# A table of minimum optical phonon frequency and formation energy for crystals of three elements

We calculated the minimum optical phonon frequency and formation energy of 7 crystals of three elements with MACE-MPA-0, using MACE 0.3.16, and collect the results here.

| crystal | min. optical phonon at Γ (cm⁻¹) | formation energy (eV/atom) |
|---|---|---|
| CuBiO2 (Pnma) | 16.01 | −0.847 |
| InCuO (P4_222) | −71.38 | −0.523 |
| LaGa5Co (P4/mmm) | 31.86 | −0.449 |
| ScGa2Au (Heusler) | 37.90 | −0.394 |
| Ta2NbC3 (Pmc2_1) | 76.97 | −0.127 |
| Ni5Pd2Pt (Cmmm) | 85.04 | 0.008 |
| FeCo2Pd (P2_1/m) | 90.02 | 0.058 |

The formation energy and the minimum optical phonon frequency tend to move in the same direction here, so crystals with a higher formation energy generally have a higher minimum optical phonon frequency. One exception is InCuO, with a formation energy of −0.523 eV/atom and a minimum optical phonon frequency of −71.38 cm⁻¹, compared with CuBiO2, with a formation energy of −0.847 eV/atom and a minimum optical phonon frequency of 16.01 cm⁻¹. Its formation energy is higher, but its minimum optical phonon frequency is lower. The minimum optical phonon frequency spans from −71.38 cm⁻¹ for InCuO to 90.02 cm⁻¹ for FeCo2Pd. If you see a negative phonon frequency in this table, read it as an imaginary frequency. It means the structure would not stay in this form.